Calculated bulk modulus, mean nearest-neighbour distance and Poisson's ratio for crystals that contain tantalum

I ran SevenNet-l3i5 calculations in SevenNet for 15 crystals that contain tantalum, and the table collects the resulting bulk modulus, mean nearest-neighbour distance and Poisson's ratio.

| crystal | structure | bulk modulus (GPa) | mean nearest-neighbour distance (Å) | Poisson's ratio |
|---|---|---|---|---|
| Ta3Mo2 | Fmmm | 212.9 | 2.75 | 0.430 |
| TiTaN2 | P3m1 | 217.7 | 1.97 | 0.422 |
| TaWMo2 | F-43m | 285.4 | 2.78 | 0.421 |
| TaMo | Cmmm | 228.3 | 2.76 | 0.399 |
| ScTaFe2 | Heusler | 174.4 | 2.66 | 0.371 |
| Ta3Nb3Fe7 | R3m | 196.8 | 2.57 | 0.348 |
| Ba2CaTa3O9 | P-3m1 | 182.5 | 2.21 | 0.339 |
| TaAs | I4_1md | 189.3 | 2.63 | 0.330 |
| Ta2As3 | C2/m | 102.9 | 2.59 | 0.317 |
| Ta2Nb4Se15 | Cm | 39.3 | 2.54 | 0.308 |
| TaNb2CO2 | Cm | 196.8 | 2.19 | 0.282 |
| Ta3S4 | P6_3/m | 92.0 | 2.48 | 0.274 |
| Ba2TaGaO6 | Fm-3m | 148.4 | 2.20 | 0.272 |
| ScTaO4 | Pc | 117.5 | 1.99 | 0.263 |
| Ba2TaAlO6 | P4/mmm | 149.8 | 2.15 | 0.233 |

The Poisson's ratio and the bulk modulus largely move in step: the higher the one, the higher the other, as a rule. The rule does not hold for Ta2Nb4Se15 compared with Ba2TaAlO6. Its Poisson's ratio is higher (0.308 versus 0.233), but its bulk modulus is lower (39.3 GPa versus 149.8 GPa). A further case is ScTaFe2 compared with TaNb2CO2. Here ScTaFe2 has the higher Poisson's ratio (0.371, against 0.282 for TaNb2CO2), and still its bulk modulus of 174.4 GPa is lower than the 196.8 GPa I obtained for TaNb2CO2. On average, the bulk modulus is 242.2 GPa for the 3 crystals that contain molybdenum and 150.6 GPa for the rest.